# Basal-plane phonon-limited resistivity at 300 K and basal-plane product of resistivity and mean free path across crystals of three elements

The 9 crystals of three elements in the table below are compared by their basal-plane phonon-limited resistivity at 300 K and basal-plane product of resistivity and mean free path. Every entry is a calculated value, obtained with r2SCAN as implemented in the unnamed code.

```
crystal            basal-plane phonon-limited resistivity at 300 K (μΩ cm)  basal-plane product of resistivity and mean free path (×10⁻¹⁶ Ω m²)
NbVC2 (P-6m2)                                                        39.23                                                                 10.9
Ti2AlW (P4/mmm)                                                      21.83                                                                 11.6
BaAl3Cu (I4mm)                                                       20.26                                                                 11.9
NbPtRh2 (P4/mmm)                                                     17.44                                                                  9.8
ZrHfC2 (P4/mmm)                                                      16.79                                                                 33.1
Ni3AuSn2 (P6/mmm)                                                    15.10                                                                 21.3
TiMoGe2 (P4mm)                                                       13.09                                                                  8.9
BaCuSn3 (I4mm)                                                       12.18                                                                 17.1
NbWMo2 (P4/mmm)                                                       4.13                                                                  8.1
```

Of all the entries, NbVC2 shows the highest basal-plane phonon-limited resistivity at 300 K and NbWMo2 the lowest: 39.23 μΩ cm against 4.13 μΩ cm. The basal-plane product of resistivity and mean free path does not appear to follow the basal-plane phonon-limited resistivity at 300 K in any recognisable way here.